### Computed mean nearest-neighbour distance, Young's modulus and transverse speed of sound for crystals of space group Fm-3m

The table below lists the mean nearest-neighbour distance, Young's modulus and transverse speed of sound of 18 crystals of space group Fm-3m, as calculated with PET-MAD-S 1.6 in UPET.

```
crystal     mean nearest-neighbour distance (Å)  Young's modulus (GPa)  transverse speed of sound (km/s)
Cs2SeBrF6                                  2.30                     11                              0.98
In2SnF6                                    2.22                     21                              1.29
Cs2CdPbBr6                                 3.04                     27                              1.49
Ta3W                                       2.83                    118                              1.57
Cs2CdPbH6                                  2.32                     48                              1.85
Cs2NaSbCl6                                 2.89                     30                              1.89
Ta3Mo                                      2.83                    149                              1.90
Cs2NaYCl6                                  2.88                     31                              1.99
Cs2NaScCl6                                 2.76                     37                              2.19
TaW3                                       2.77                    276                              2.41
NbW3                                       2.77                    260                              2.49
Ca3Al                                      3.43                     37                              2.70
TaMo3                                      2.76                    227                              2.71
Ba2TaBiO6                                  2.23                    159                              2.78
HfTaIr6                                    2.77                    465                              3.05
Rh7Sn                                      2.73                    293                              3.06
AlRh7                                      2.68                    339                              3.43
Ti6AlInC2                                  2.27                    188                              3.79
```

No crystal in the table exceeded Ca3Al in mean nearest-neighbour distance (3.43 Å), and none fell below In2SnF6 (2.22 Å). Within this table, the mean nearest-neighbour distance showed no consistent dependence on the transverse speed of sound.